We calculate the elastic constant C13, Young's modulus and volume per atom of 6 crystals that contain gallium with PBE+D3(BJ), using GPAW, and collect the results below.

```
crystal             C13 (GPa)  Young's modulus (GPa)  volume per atom (Å³)
Ga4Te3Se (P3m1)          11.0                   43.3                28.600
Ga4Te3S (P3m1)           11.9                   43.9                27.812
GaSe (R3m)               12.0                   48.9                24.550
GaIn3Te2Se2 (P3m1)       12.1                   37.5                30.620
GaInS2 (P-3m1)           12.1                   47.1                23.847
GaInS2 (P3m1)            12.8                   48.4                23.725
```

The Young's modulus and the volume per atom mostly move in opposite directions across the table. Compare GaSe and GaInS2 (P-3m1). The Young's modulus of GaSe is higher, 48.9 GPa against 47.1 GPa, yet its volume per atom of 24.550 Å³ is larger than the 23.847 Å³ of GaInS2 (P-3m1). The mean volume per atom is 29.011 Å³ over the 3 crystals that contain tellurium and 24.041 Å³ over the others. GaIn3Te2Se2 has the largest volume per atom in the table, at 30.620 Å³, and GaInS2 (P3m1) the smallest, at 23.725 Å³.